For this exercise we take 11 crystals of three elements and tabulate their volume per atom and density, values that were calculated with PBEsol using the unnamed plane-wave code. Only the mean atomic mass does not stem from the calculations, since the formula already determines it.

```
crystal                    volume per atom (Å³)  density (g/cm³)  mean atomic mass (u)
LiMg2P2 (I4/mmm)                           19.3            2.021                  23.5
Sr2AlO4 (I4/mmm)                           12.6            4.995                  38.0
SrFeO3 (cubic perovskite)                  10.8            5.867                  38.3
Ti2Al5Ag (Amm2)                            15.6            4.494                  42.3
Al10WMo (P312)                             15.1            5.021                  45.8
ZrSi2Ge3 (I-4m2)                           23.5            4.307                  60.9
TaNb3N4 (R-3m)                             10.5           10.192                  64.5
MnNi6Pt (Pmm2)                             11.3           11.064                  75.3
GeSnTe2 (Fd-3m)                            28.4            6.533                 111.6
SrIrAs (P6_3/mmc)                          22.7            8.659                 118.3
IrSnSe (P2_1/c)                            20.0           10.782                 130.0
```

The density is highest for MnNi6Pt, at 11.064 g/cm³, and lowest for LiMg2P2, at 2.021 g/cm³. If we order the crystals by mean atomic mass, the density mostly increases along the list, so a higher mean atomic mass tends to come with a higher density. A case that runs against it is ZrSi2Ge3, whose mean atomic mass of 60.9 u exceeds the 38.3 u of SrFeO3, while its density of 4.307 g/cm³ is lower than the value for SrFeO3, 5.867 g/cm³. The heavier atoms of ZrSi2Ge3 would by themselves raise its density, yet ZrSi2Ge3 is still less dense than SrFeO3. What makes the difference is that each of its atoms takes up more room, 23.5 Å³ against 10.8 Å³, and since density is mean atomic mass divided by volume per atom, this is enough to reverse the order.